### Calculated change in volume per atom and maximum gap near the Fermi level of point defects in crystals that contain selenium

We calculated the change in volume per atom and maximum gap near the Fermi level of 9 point defects in crystals that contain selenium with r2SCAN+rVV10 in the unnamed plane-wave code and give the results in the table.

```
crystal   crystal structure                      defect  change in volume (%)  max. gap near the Fermi level (eV)
InSe                    R3m                    7.14% Pd                  −4.6                                1.10
SnSe2             CdI2 type  Ag-doped, cell of 27 atoms                  −2.9                                0.60
HgSe                 P3_221  Mn-doped, cell of 24 atoms                  −1.7                                0.77
PbSe              rock salt                     3.7% Na                  −1.1                                0.66
WMoSe2S2                 Pm   P-doped, cell of 24 atoms                  −0.7                                0.56
ZnSe            zinc blende  Cd-doped, cell of 54 atoms                   0.9                                1.82
Pb3SeS2              I4/mmm  Bi-doped, cell of 30 atoms                   1.0                                0.29
HfSe2             CdI2 type                    11.1% Te                   1.4                                1.00
MgCdSe2                P3m1   I-doped, cell of 36 atoms                   2.7                                1.89
```

The maximum gaps near the Fermi level do not follow the changes in volume per atom in any clear way in these data. The largest change in volume per atom in the set belongs to I-doped MgCdSe2 at 2.7 %, the smallest to InSe with 7.14% Pd at −4.6 %.